Here you find 8 point defects in crystals that contain thorium with their maximum gap near the Fermi level, substitution energy and distance to the site's neighbours, all calculated with PBEsol using the unnamed code.

| crystal | crystal structure | defect | max. gap near the Fermi level (eV) | substitution energy (eV) | mean distance to neighbours (Å) |
|---|---|---|---|---|---|
| ThSeO | P4/nmm | S-doped, cell of 24 atoms | 0.62 | -0.3 | 3.20 |
| ThSnI6 | P-31c | Zr-doped, cell of 32 atoms | 1.11 | 1.4 | 2.85 |
| ThPdSn | half-Heusler | La-doped, cell of 24 atoms | 0.33 | 0.1 | 2.97 |
| ThSiO4 | I4_1/amd | Y-doped, cell of 48 atoms | 5.04 | 3.4 | 2.37 |
| Th2SeN2 | I4/mmm | Br-doped, cell of 25 atoms | 1.79 | 0.9 | 3.70 |
| ThGeO4 | I4_1/amd | Ta-doped, cell of 36 atoms | 3.56 | 6.1 | 2.22 |
| ThTi2O6 | C2/c | Mn-doped, cell of 36 atoms | 2.05 | 4.2 | 1.89 |
| ThO2 | I4/mmm | Cl-doped, −2% biaxial strain in the (001) plane, cell of 24 atoms | 3.94 | 7.1 | 2.56 |

Crystals with a larger maximum gap near the Fermi level mostly have a higher substitution energy as well. Compare Y-doped ThSiO4 with Ta-doped ThGeO4: with maximum gap near the Fermi level values of 5.04 eV and 3.56 eV, the maximum gap near the Fermi level of Y-doped ThSiO4 is larger. Its substitution energy, however, is lower, at 3.4 eV against 6.1 eV. If I take only the 5 crystals that contain oxygen, the mean maximum gap near the Fermi level is 3.04 eV. Without them it is 1.08 eV. No crystal in the table has a maximum gap near the Fermi level above that of Y-doped ThSiO4 (5.04 eV) or below that of La-doped ThPdSn (0.33 eV).

The defect energies are for neutral defects, with atoms exchanged with the pure elements.